### Crystals that contain bismuth: Young's modulus and Grüneisen parameter

For 8 crystals that contain bismuth, Young's modulus and Grüneisen parameter were calculated with PET-OMAD-S using UPET 0.3.1 and are tabulated below.

```
crystal                Young's modulus (GPa)  Grüneisen parameter at 300 K
YNiBi (half-Heusler)                  132.89                           1.8
YPtBi (half-Heusler)                  115.94                           1.9
LiBiSe2 (R-3m)                         55.60                           1.6
ScNiBi (half-Heusler)                 143.30                           1.6
CsBiS2 (R-3m)                          56.95                           1.8
Ba2Mg4Bi3As (Cm)                       53.93                           1.3
CaMg2Bi2 (P-3m1)                       58.47                           1.5
CsBiSe2 (R-3m)                         40.44                           1.9
```

Of all entries, ScNiBi has the highest Young's modulus and CsBiSe2 the lowest Young's modulus, at 143.30 GPa and 40.44 GPa. These entries show no clear dependence of the Grüneisen parameter on the Young's modulus.